### Computed density of states near the Fermi level and defect formation energy for a set of point defects in crystals that contain nitrogen

Here we look at 16 point defects in crystals that contain nitrogen. For each of them the table gives the density of states near the Fermi level and defect formation energy, calculated with r2SCAN in GPAW 26.7.0.

| crystal | crystal structure | defect | DOS within 0.4 eV of the Fermi level (states/eV per atom) | defect formation energy (eV) |
|---|---|---|---|---|
| Mo2AlN | P6_3/mmc | Al-on-Mo antisite, cell of 32 atoms | 0.55 | −0.5 |
| ZrTiN2 | R-3m | Zr-on-Ti antisite, cell of 28 atoms | 0.39 | 0.0 |
| Hf8N5 | P-4m2 | Hf vacancy (site 4 of 4), cell of 25 atoms | 0.45 | 1.0 |
| SrN2 | I4/mmm | Sr vacancy, cell of 23 atoms | 0.51 | 1.1 |
| Hf2TiC2N | I4mm | C vacancy (next to 5 Hf and 1 Ti), cell of 29 atoms | 0.24 | 1.6 |
| ZrHfNbN3 | I4mm | Nb-on-Hf antisite, cell of 30 atoms | 0.31 | 1.6 |
| Hf2CN | P-3m1 | C-on-N antisite, cell of 36 atoms | 0.27 | 2.1 |
| TiMoN2 | P-3m1 | B interstitial, cell of 37 atoms | 0.31 | 2.3 |
| ZrHfTiN3 | P3m1 | Zr vacancy, cell of 23 atoms | 0.31 | 2.4 |
| Zr2Ti3N5 | C2/m | Zr vacancy, cell of 29 atoms | 0.31 | 2.6 |
| ZrTi4N5 | C2/m | Ti vacancy (site 2 of 2), cell of 29 atoms | 0.32 | 2.9 |
| ZrTi2N3 | P-3m1 | Ti vacancy, cell of 23 atoms | 0.34 | 3.5 |
| TaNb7N8 | Fmm2 | Nb vacancy (site 1 of 4), cell of 31 atoms | 0.19 | 3.9 |
| HfTiCN | P4/mmm | C interstitial, cell of 33 atoms | 0.28 | 4.0 |
| Ti5CN4 | C2/m | Ti vacancy (next to 2 C and 4 N), cell of 29 atoms | 0.29 | 4.3 |
| ZrHfCN | R3m | Hf vacancy, cell of 27 atoms | 0.16 | 5.3 |

If we compare the defect formation energy with the density of states near the Fermi level, we see a general tendency for a higher defect formation energy to come with a lower density of states near the Fermi level. The tendency is not without exceptions. Compare the Ti vacancy in ZrTi2N3 with the C vacancy in Hf2TiC2N: the defect formation energy of the Ti vacancy in ZrTi2N3, 3.5 eV, is higher than the 1.6 eV of the C vacancy in Hf2TiC2N, and yet the density of states near the Fermi level of the Ti vacancy in ZrTi2N3, 0.34 states/eV per atom, is higher than that of the C vacancy in Hf2TiC2N, 0.24 states/eV per atom. On average, the defect formation energy is 3.5 eV for the 5 crystals that contain carbon and 1.9 eV for the rest. Each defect is neutral, and its energy is calculated for an exchange of atoms with the pure elements.